A comparison of lattice parameter a, density and density of states near the Fermi level across crystals of space group P-6m2 that contain iodine

For 16 crystals of space group P-6m2 that contain iodine, we collect here the lattice parameter a, density and density of states near the Fermi level as obtained from PBE+D3(BJ) calculations carried out in VASP 6.6.1. The column for mean atomic mass is derived from the chemical formula rather than from the calculations.

```
crystal    a (Å)  mean atomic mass (u)  density (g/cm³)  DOS within 0.2 eV of the Fermi level (states/eV per atom)
ScNbI2N2    3.55                    70            5.992                                                       0.61
VSbP2I2     3.70                    81            5.437                                                       0.57
TaSbAs2I2   3.88                   118            6.974                                                       0.75
TaSbP2I2    3.82                   103            6.457                                                       0.45
VInP2I2     3.76                    80            5.300                                                       0.46
TaAsI       3.57                   128            9.302                                                       0.52
BiSbAs2I2   4.44                   122            6.050                                                       0.99
WMoI2N2     3.13                    94            9.801                                                       0.43
NbSbP2I2    3.59                    88            6.272                                                       0.67
MoPI        3.35                    85            7.134                                                       0.69
VSbAs2I2    3.78                    96            5.953                                                       0.61
TaFeP2I2    3.43                    92            7.483                                                       0.61
WPI         3.33                   114            9.680                                                       0.55
WAsI        3.35                   129           10.336                                                       0.76
NbMoI2N2    3.23                    78            7.686                                                       0.70
NbBi2SbI2   3.62                   148            8.639                                                       0.71
```

In most cases, a crystal with a larger lattice parameter a than another has a lower density. Among the departures from this tendency is TaSbAs2I2. Its lattice parameter a of 3.88 Å exceeds the 3.55 Å of ScNbI2N2, whereas its density (6.974 g/cm³) is higher than the 5.992 g/cm³ found for ScNbI2N2. BiSbAs2I2 and VInP2I2 form one more exception. The lattice parameter a is larger for BiSbAs2I2 (4.44 Å) than for VInP2I2 (3.76 Å), whereas the density of BiSbAs2I2 is higher, with 6.050 g/cm³ against 5.300 g/cm³ for VInP2I2. A similar lattice parameter a does not guarantee a similar density. For NbSbP2I2 and NbBi2SbI2, the lattice parameters a are 3.59 Å and 3.62 Å, while the densities are 6.272 g/cm³ and 8.639 g/cm³. At one end of the range stands BiSbAs2I2, with a lattice parameter a of 4.44 Å, and at the other WMoI2N2, with 3.13 Å. If we separate the 3 crystals that contain molybdenum from the rest, their mean lattice parameter a is 3.24 Å, against 3.68 Å for the others.